Calculations with PBEsol, carried out in the unnamed plane-wave code, provided the density, maximum atomic spin moment and volume per atom of the 7 crystals that contain arsenic given in the table.

\begin{tabular}{lrrrr}
\hline
crystal & structure & density (g/cm³) & max. spin moment of an atom (μB) & volume per atom (Å³) \\
\hline
Cr3FeAs4 & P2/m & 7.143 & 2.25 & 14.86 \\
Na4Mn4As3P & Pmm2 & 4.572 & 1.70 & 17.17 \\
Zn3CrAs2Cl2 & Cmm2 & 4.961 & 3.31 & 19.62 \\
KMnIrAs2 & I-4m2 & 7.071 & 2.27 & 20.48 \\
Gd2GaAu2As & P-6m2 & 11.181 & 6.96 & 21.12 \\
EuAl2GaAs & P3m1 & 5.396 & 6.67 & 21.58 \\
EuCd2As2 & P-3m1 & 7.304 & 6.77 & 23.95 \\
\hline
\end{tabular}

- Where the maximum atomic spin moment is larger, the density is mostly higher too.
- Counter to this tendency, the density of Zn3CrAs2Cl2 (4.961 g/cm³) is lower than that of Cr3FeAs4 (7.143 g/cm³), even though the maximum atomic spin moment of Zn3CrAs2Cl2 is larger (3.31 μB vs 2.25 μB).
- With 11.181 g/cm³, Gd2GaAu2As has the highest density of all crystals in the table, whereas the density of Na4Mn4As3P is lowest, at 4.572 g/cm³.